# Net spin moments per atom of crystals of three elements

Here we list net spin moments per atom for 21 crystals of three elements. The calculations used LDA and were run in GPAW. Before these calculations, all structures had been relaxed with rev-vdW-DF2. Note on mean atomic mass: it is derived from the formula alone.

```
crystal           mean atomic mass (u)  net moment per atom (μB)
ScMnSe3 (C2/m)                      67                      0.00
BiFeO3 (P4mm)                       63                      0.00
VMnS3 (C2/m)                        40                      0.00
NbReS4 (P-6m2)                      68                      0.00
MnPTe3 (C2/m)                       94                      0.00
TiBiO3 (P4mm)                       61                      0.00
NbReTe4 (P3m1)                     132                      0.11
VCoTe4 (P-6m2)                     103                      0.11
TiIrBr6 (C2/c)                      90                      0.12
VCrTe4 (P-6m2)                     102                      0.13
VPtSe4 (P-3m1)                      94                      0.20
Zn2CrSe4 (P-42m)                    71                      0.29
VGe2Bi (R3m)                       101                      0.31
Na2ReI6 (R-3)                      110                      0.33
MnPbCl6 (R3)                        59                      0.38
NbMnI6 (P-31m)                     114                      0.50
CrSnTe3 (R-3)                      111                      0.60
TiMnI6 (R3)                        108                      0.62
NiIBr (R3m)                         88                      0.65
MnZnBr4 (P2/m)                      73                      0.83
MnH2O2 (P-3m1)                      18                      1.00
```

4 crystals in the table contain iodine. Their mean net spin moment per atom is 0.53 μB, against 0.24 μB for the rest. In this table, the mean atomic mass says little about the net spin moment per atom.